The table below lists the elastic constant C13, bulk modulus, band gap and elastic constant C33 of 6 crystals of space group P-4m2, as calculated with PBEsol in VASP.

| crystal | C13 (GPa) | bulk modulus (GPa) | band gap (eV) | C33 (GPa) |
|---|---|---|---|---|
| Nb2Co2SiGe | 130.3 | 204.5 | 0.915 | 352 |
| In2PN | 75.2 | 91.2 | 0.000 | 117 |
| Gd2O3 | 59.8 | 112.0 | 1.202 | 199 |
| Lu2O3 | 57.8 | 124.4 | 1.056 | 230 |
| HgCdTe2 | 36.1 | 41.7 | 0.000 | 52 |
| AlTlSb2 | 34.1 | 44.0 | 0.000 | 60 |

A tendency can be seen in the table: where the band gap is larger, the elastic constant C33 is usually higher too. Exceptions do occur. For Gd2O3, a band gap of 1.202 eV is found together with an elastic constant C33 of 199 GPa, and for Nb2Co2SiGe, a band gap of 0.915 eV together with an elastic constant C33 of 352 GPa. Thus Gd2O3 has the larger band gap, but its elastic constant C33 is lower.